Below you'll find 10 point defects in crystals that contain cadmium with their outward shift of the neighbours, gap between filled and empty levels and maximum shift of a host atom. These are calculated values. The method was PBEsol, run in the unnamed plane-wave code.

```
crystal       crystal structure                                                                                        defect  mean outward shift of neighbours (Å)  gap between filled and empty levels (eV)  max. shift of a host atom (Å)
Mg2ZnCdO4                    Pm  O vacancy (next to 3 Mg and 1 Zn), +0.8% biaxial strain in the (001) plane, cell of 31 atoms                                  0.03                                     1.376                          0.201
Cd5HgS6                    P3m1                                                     S vacancy (site 2 of 6), cell of 35 atoms                                 −0.42                                     0.835                          0.684
Cd5TeSe2S2                I-4m2                                                                  Se vacancy, cell of 29 atoms                                 −0.36                                     0.781                          0.799
Zn2Cd5Se6S                  R3m                                             Cd-on-Zn antisite (site 2 of 2), cell of 42 atoms                                  0.15                                     0.576                          0.157
MgZnCdO3                   P3m1                                             Mg-on-Zn antisite (site 2 of 2), cell of 36 atoms                                  0.00                                     0.427                          0.029
Zn3Cd3Te4Se2               P3m1                                                    Te vacancy (site 3 of 4), cell of 35 atoms                                 −0.10                                     0.213                          0.959
ZnCdTe2                   P-4m2                                                                  Zn vacancy, cell of 31 atoms                                 −0.19                                     0.000                          0.195
KCd4P3                     R-3m             P vacancy (4-fold site), −3% biaxial strain in the (0001) plane, cell of 31 atoms                                 −0.11                                     0.000                          0.238
SrZnCdAs2                  P3m1                                                           As-on-Cd antisite, cell of 45 atoms                                 −0.05                                     0.000                          0.073
CdSiSnO5                   C2/c                                                                  Cd vacancy, cell of 47 atoms                                  0.10                                     0.000                          0.268
```

In this set, the maximum shift of a host atom doesn't follow the gap between filled and empty levels in any clear direction. Split the table by whether the crystals contain sulfur. The 3 that do average 0.731 eV in gap between filled and empty levels, the others 0.288 eV.